For 19 crystals of space group I-4, the mean nearest-neighbour distances were calculated with PET-OMAD-S, using UPET, and are given below. Unlike the other columns, the mean atomic mass followed directly from the chemical formula.

| crystal | mean nearest-neighbour distance (Å) | mean atomic mass (u) |
|---|---|---|
| SiO2 | 1.6185 | 20.0 |
| HfSi5N8 | 1.7581 | 30.8 |
| VBi2AsO8 | 1.8461 | 56.0 |
| InPS4 | 2.1267 | 45.7 |
| BeAg2SiS4 | 2.2103 | 47.6 |
| GaInCu2S4 | 2.3019 | 55.0 |
| Zn2SiSnP4 | 2.3179 | 50.2 |
| Zn2GeSnP4 | 2.3668 | 55.7 |
| LaLuNb2S8 | 2.3801 | 63.0 |
| CdCu2GeSe4 | 2.4135 | 78.5 |
| Ca2SiSnP4 | 2.4205 | 43.9 |
| MgGa2SiAs4 | 2.4253 | 61.4 |
| ZnCu2PbSe4 | 2.4264 | 89.4 |
| Al4SbAs2P | 2.4445 | 51.3 |
| ZnGaInSe4 | 2.4587 | 80.8 |
| Cd2SiSnAs4 | 2.4678 | 83.9 |
| ZnSnPbSe4 | 2.5518 | 101.0 |
| AlAgSiTe4 | 2.5892 | 96.2 |
| LiGa2CuTe4 | 2.5956 | 90.0 |

Where the mean atomic mass was higher, the mean nearest-neighbour distance was usually larger too. One counterexample was VBi2AsO8, whose mean atomic mass of 56.0 u was higher than that of Ca2SiSnP4, at 43.9 u. Its mean nearest-neighbour distance, 1.8461 Å, was nevertheless smaller than the 2.4205 Å found for Ca2SiSnP4.

Another exception concerned LaLuNb2S8 and Al4SbAs2P. Although LaLuNb2S8 had the higher mean atomic mass, at 63.0 u against 51.3 u, its mean nearest-neighbour distance was smaller, at 2.3801 Å against 2.4445 Å for Al4SbAs2P. Similar mean atomic masses did not mean similar mean nearest-neighbour distances. VBi2AsO8 and Zn2GeSnP4 had mean atomic masses of 56.0 u and 55.7 u but mean nearest-neighbour distances of 1.8461 Å and 2.3668 Å. Of the crystals in the table, LiGa2CuTe4 had the largest mean nearest-neighbour distance, at 2.5956 Å, and SiO2 the smallest, at 1.6185 Å.